# Calculated change in volume per atom and distance to the site's neighbours for point defects in crystals that contain silver

This file covers 18 point defects in crystals that contain silver. Their change in volume per atom and distance to the site's neighbours are results of calculations with PBEsol in the unnamed plane-wave code, not measured values.

| crystal | crystal structure | defect | change in volume (%) | mean distance to neighbours (Å) |
|---|---|---|---|---|
| InAg2BiS4 | Pmn2_1 | Si-doped, cell of 32 atoms | -3.6 | 2.14 |
| AlAgTe2 | I-42d | As-doped, cell of 32 atoms | -1.5 | 2.47 |
| CuAg5Sn2 | Pm | 25% Cd | -1.3 | 2.90 |
| Ag3BiTe4 | C2/m | Sb-doped, cell of 24 atoms | -0.5 | 2.96 |
| In4CuAg3Te8 | P-4 | Ge-doped, cell of 32 atoms | -0.4 | 2.76 |
| GaAg3 | Cu3Au type | Zn-doped, cell of 32 atoms | -0.4 | 2.84 |
| NiAg2O2 | R-3m | 7.14% N | -0.2 | 1.89 |
| LiAg3 | P6_3/mmc | 16.7% Zn, +3% biaxial strain in the (0001) plane | 0.1 | 2.85 |
| La2AgAuSb4 | P-4m2 | In-doped, cell of 32 atoms | 0.5 | 3.19 |
| CuAg4PdSn2 | Pm | Au-doped, cell of 32 atoms | 0.8 | 2.93 |
| Ag2HgSiS4 | I-42m | In-doped, cell of 32 atoms | 0.9 | 2.61 |
| InCd2AgS4 | I-42m | Pb-doped, cell of 40 atoms | 1.2 | 2.66 |
| VAg3O4 | C2/c | F-doped, cell of 32 atoms | 1.2 | 1.83 |
| Hf2AgSb3 | P-4m2 | Y-doped, cell of 24 atoms | 1.8 | 3.09 |
| GaCd2AgTe4 | I-42m | Pb-doped, cell of 32 atoms | 2.4 | 2.97 |
| InAgS2 | Fdd2 | Pb-doped, −1% biaxial strain in the (110) plane, cell of 32 atoms | 2.7 | 2.80 |
| ZnAg2SiO4 | Pc | As-doped, cell of 32 atoms | 3.1 | 2.37 |
| ScAgSn | P-62m | 16.7% Pb | 4.5 | 3.19 |

The change in volume per atom does not follow the distance to the site's neighbours in any evident way within this set. The change in volume per atom ranges from -3.6 % for Si-doped InAg2BiS4 to 4.5 % for ScAgSn with 16.7% Pb.